Nitrogen vacancies, with calculated defect formation energy and density of states near the Fermi level

For 12 nitrogen vacancies, the defect formation energy and density of states near the Fermi level were calculated with LDA in VASP and collected in the table below.

| crystal | crystal structure | defect | defect formation energy (eV) | DOS within 0.4 eV of the Fermi level (states/eV per atom) |
|---|---|---|---|---|
| ZrTiN | Pmn2_1 | N vacancy, cell of 23 atoms | 5.143 | 0.671 |
| Ta6CN2 | P312 | N vacancy (site 2 of 2), cell of 26 atoms | 4.481 | 0.381 |
| ZrHfMoN3 | P3m1 | N vacancy (site 1 of 6), cell of 47 atoms | 4.230 | 0.426 |
| Al2Ga2PN3 | Pmm2 | N vacancy (site 2 of 3), cell of 31 atoms | 4.174 | 0.109 |
| ZrN | NiAs type | N vacancy, cell of 35 atoms | 4.068 | 0.288 |
| Hf5CN4 | R-3m | N vacancy (site 1 of 2), cell of 29 atoms | 3.970 | 0.267 |
| HfWN | P31m | N vacancy (site 1 of 2), cell of 26 atoms | 3.856 | 0.418 |
| ZrHfTiN3 | P3m1 | N vacancy (next to 3 Ti and 3 Zr), cell of 23 atoms | 3.687 | 0.374 |
| NbAlN2 | R-3m | N vacancy, cell of 27 atoms | 3.667 | 0.253 |
| HfTaCN | R3m | N vacancy, cell of 27 atoms | 3.020 | 0.313 |
| WMo3N4 | P-6m2 | N vacancy (next to 6 Mo), cell of 31 atoms | 2.183 | 0.405 |
| WMoN2 | P3m1 | N vacancy (next to 1 Mo and 3 W), cell of 35 atoms | 1.811 | 0.648 |

Sorting the crystals by defect formation energy left their values of density of states near the Fermi level without any clear pattern. No crystal in the table exceeded the N vacancy in ZrTiN in density of states near the Fermi level, which came to 0.671 states/eV per atom, and none fell below the N vacancy in Al2Ga2PN3, at 0.109 states/eV per atom. Divided into the 3 crystals that contain molybdenum and the remaining ones, the table gave mean values of density of states near the Fermi level of 0.493 states/eV per atom and 0.342 states/eV per atom. All defects were neutral. Their energies referred to atoms exchanged with the pure elements.